# Minimum direct gap and surface energy of films that contain oxygen

This covers 11 films that contain oxygen. For each one the table gives minimum direct gap and surface energy, calculated with r2SCAN+D3(BJ) in the unnamed code.

| crystal | crystal structure | film | minimum direct gap (eV) | surface energy (J/m²) |
|---|---|---|---|---|
| MgZnO2(010) | C2/m | 6.0 Å | 1.5 | 2.28 |
| Ag2SeO4(001) | Fddd | 6.3 Å | 1.6 | 0.48 |
| SrO2(100) | Cmcm | 10.3 Å | 3.0 | 0.53 |
| ZrHfO4(100) | Pmmn | 5.4 Å | 3.1 | 2.15 |
| MgTiO3(11-20) | R3c | 5.1 Å | 3.8 | 1.66 |
| CdSO4(100) | Pmn2_1 | 9.8 Å | 4.0 | 0.62 |
| KLaHf2O6(100) | I-42m | 8.5 Å | 4.2 | 1.50 |
| HfO2(110) | P2_1/c | 7.2 Å | 4.5 | 1.76 |
| YTaO4(010) | P2/c | 16.6 Å | 4.8 | 1.02 |
| BeO(101) | P4_2/mnm | 4.6 Å | 6.0 | 2.02 |
| CO2(001) | P4_12_12 | 12.7 Å | 6.5 | −0.40 |

The highest surface energy in the table belongs to MgZnO2(010) (2.28 J/m²). The lowest belongs to CO2(001) (−0.40 J/m²). There is no clear trend between minimum direct gap and surface energy in these crystals. I split the table. The 3 crystals that contain hafnium average 1.80 J/m² in surface energy. The remaining ones average 1.03 J/m².